Calculated values (LDA+U, VASP) of the band gap and lattice parameter c for 6 crystals of space group P-3m1 that contain oxygen follow.

| crystal | band gap (eV) | c (Å) |
|---|---|---|
| In2O3 | 0.8 | 5.952 |
| La2O3 | 3.7 | 5.950 |
| Gd2O3 | 3.7 | 5.774 |
| Y2O3 | 4.1 | 5.707 |
| Sc2O3 | 3.4 | 5.467 |
| LiTiO2 | 0.0 | 5.129 |

Band gap does not follow lattice parameter c in any clear way across these crystals. Of all entries, Y2O3 has the largest band gap, at 4.1 eV, and LiTiO2 the smallest, at 0.0 eV.